We ran PBEsol calculations in the unnamed code on 11 crystals that contain carbon, and the table shows the resulting c-axis product of resistivity and mean free path, elastic constant C44, longitudinal speed of sound and elastic constant C33.

```
crystal           c-axis product of resistivity and mean free path (×10⁻¹⁶ Ω m²)  C44 (GPa)  longitudinal speed of sound (km/s)  C33 (GPa)
TaVC2 (P-3m1)                                                              7.552        172                                 7.3     652.48
Nb2VC3 (P-3m1)                                                             8.761        242                                 9.0     533.65
ZrHf2CN2 (P-3m1)                                                           9.464        202                                 6.7     467.21
HfWMoC3 (P3m1)                                                             9.523        204                                 6.6     502.28
ZrTaC2 (R-3m)                                                              9.643        233                                 7.3     525.12
HfTi2CN2 (P3m1)                                                           10.542        209                                 7.9     498.89
WGeC2 (R3m)                                                               20.270         58                                 5.9     417.83
Zr2Nb2CN (P4mm)                                                           25.515         62                                 6.5     301.14
Hf2C (CdI2 type)                                                          25.544         32                                 4.3     273.34
Ta3VC2 (P3m1)                                                             32.122        115                                 5.8     490.94
Nb2MoCN2 (P-6m2)                                                         108.060        201                                 8.4     754.91
```

The elastic constant C44 ranges from 32 GPa for Hf2C up to 242 GPa for Nb2VC3. Crystals with a higher elastic constant C44 mostly have a higher longitudinal speed of sound as well, although the trend is not strict. One exception to this is HfWMoC3, which has a higher elastic constant C44 than TaVC2 (204 GPa against 172 GPa), yet its longitudinal speed of sound of 6.6 km/s is lower than the 7.3 km/s of TaVC2.